The table below gives the calculated outward shift of the neighbours and maximum shift of a host atom of 17 sulfur vacancies, obtained with Stillinger-Weber in LAMMPS.

```
crystal      crystal structure                                                                                        defect  mean outward shift of neighbours (Å)  max. shift of a host atom (Å)
Cd7Te2S5                   R3m                                                     S vacancy (site 2 of 5), cell of 41 atoms                                  −0.4                          1.523
ZnS                        R3m                                                     S vacancy (site 4 of 5), cell of 29 atoms                                  −0.1                          0.062
Zn6CdHgS8                 P3m1                                                     S vacancy (site 1 of 8), cell of 47 atoms                                  −0.3                          0.318
ZnCd2HgS4                 P3m1                                           S vacancy (next to 1 Cd and 3 Hg), cell of 31 atoms                                   0.0                          0.044
Zn7HgTe2S6                P3m1                                                     S vacancy (site 3 of 6), cell of 47 atoms                                  −0.1                          0.083
Zn2CdS3                   P3m1                                           S vacancy (next to 3 Cd and 1 Zn), cell of 23 atoms                                  −0.1                          0.087
Zn4SeS3                  P-43m                                                                   S vacancy, cell of 31 atoms                                   0.0                          0.043
Zn6SeS5                   P3m1                                                     S vacancy (site 4 of 5), cell of 35 atoms                                   0.0                          0.056
CdS                   wurtzite                         S vacancy, −1.6% biaxial strain in the (0001) plane, cell of 35 atoms                                   0.0                          0.005
ZnCdSeS                    R3m                                                                   S vacancy, cell of 27 atoms                                   0.0                          0.043
Zn3SeS2                 C222_1                                                     S vacancy (site 2 of 2), cell of 23 atoms                                   0.0                          0.021
Zn2CdHgS4                   Cm  S vacancy (next to 3 Cd and 1 Zn), +1% biaxial strain in the (10-10) plane, cell of 31 atoms                                   0.0                          0.069
Zn5CdSeS5                 P3m1                                                     S vacancy (site 5 of 5), cell of 35 atoms                                  −0.3                          0.303
Zn6TeSe3S2                  Pm                                                     S vacancy (site 2 of 2), cell of 23 atoms                                   0.1                          0.101
Zn2SeS                      Cm                                                     S vacancy (site 1 of 3), cell of 35 atoms                                   0.0                          0.053
Zn3Hg2Te3S2                R3m                                                    S vacancy (next to 4 Hg), cell of 29 atoms                                  −0.3                          1.273
ZnCd3Se2S2                 R3m                                           S vacancy (next to 3 Cd and 1 Zn), cell of 31 atoms                                   0.0                          0.025
```

The outward shift of the neighbours generally runs against the maximum shift of a host atom: where one is larger, the other is usually smaller. One exception is the S vacancy in Zn6TeSe3S2, whose maximum shift of a host atom of 0.101 Å is larger than the 0.044 Å of the S vacancy in ZnCd2HgS4, whilst its outward shift of the neighbours, 0.1 Å, is larger than 0.0 Å. The largest maximum shift of a host atom belongs to the S vacancy in Cd7Te2S5 (1.523 Å), the smallest maximum shift of a host atom to the S vacancy in CdS (0.005 Å). Of the crystals listed, 4 contain tellurium. Their mean maximum shift of a host atom is 0.745 Å, compared with 0.087 Å for the rest.